**Values of maximum gap near the Fermi level, outward shift of the neighbours and defect formation energy for point defects in crystals that contain tellurium**

Below are 10 point defects in crystals that contain tellurium with their maximum gap near the Fermi level, outward shift of the neighbours and defect formation energy. All values were calculated with r2SCAN+rVV10 using the unnamed code.

\begin{tabular}{lrrrrr}
\hline
crystal & crystal structure & defect & max. gap near the Fermi level (eV) & mean outward shift of neighbours (Å) & defect formation energy (eV) \\
\hline
GaInTeSe & – & Se-on-Te antisite, sheet, cell of 36 atoms & 0.92 & -0.026 & -0.722 \\
Mo2Te3Se & P3m1 & Se-on-Te antisite (site 1 of 3), cell of 24 atoms & 0.65 & -0.042 & -0.646 \\
WMo2Te4Se2 & P-6m2 & Mo-on-W antisite, cell of 36 atoms & 0.58 & 0.004 & -0.479 \\
Zn3Te2Se & I-4m2 & Te-on-Se antisite, cell of 30 atoms & 1.71 & 0.140 & 0.510 \\
Mo4Te4Se3S & P3m1 & Te-on-Se antisite (site 2 of 3), cell of 48 atoms & 0.24 & 0.061 & 0.605 \\
GeBi4Te7 & P-3m1 & Ge-on-Bi antisite (site 1 of 2), cell of 36 atoms & 0.68 & -0.120 & 1.011 \\
Ge4TeSe2S & Pm & Ge-on-Te antisite, cell of 32 atoms & 0.35 & -0.120 & 1.646 \\
WMo3Te7S & Cm & Te vacancy (site 1 of 7), cell of 23 atoms & 0.26 & -0.089 & 2.838 \\
WTeS & P-6m2 & W-on-Te antisite (site 2 of 2), cell of 36 atoms & 0.21 & -0.171 & 4.018 \\
WMo3Te5S3 & Cm & Mo vacancy (site 3 of 3), cell of 23 atoms & 0.24 & -0.142 & 4.788 \\
\hline
\end{tabular}

The defect formation energy ranges from -0.722 eV for the Se-on-Te antisite in GaInTeSe up to 4.788 eV for the Mo vacancy in WMo3Te5S3. There is a general tendency here: the outward shift of the neighbours is mostly smaller where the defect formation energy is higher. The Te-on-Se antisite in Zn3Te2Se and the Se-on-Te antisite in GaInTeSe go against the trend. With 0.510 eV against -0.722 eV, the Te-on-Se antisite in Zn3Te2Se has the higher defect formation energy, yet its outward shift of the neighbours of 0.140 Å is larger than the -0.026 Å of the Se-on-Te antisite in GaInTeSe. The Te-on-Se antisite in Mo4Te4Se3S breaks the pattern too when set against the Se-on-Te antisite in Mo2Te3Se. Its defect formation energy is higher (0.605 eV compared with -0.646 eV), but the outward shift of the neighbours of the Te-on-Se antisite in Mo4Te4Se3S (0.061 Å) is larger than that of the Se-on-Te antisite in Mo2Te3Se (-0.042 Å). The mean defect formation energy is 0.152 eV across the 6 crystals that contain selenium, compared with 3.164 eV across the others. The defects are neutral, and their energies are for atoms exchanged with the pure elements.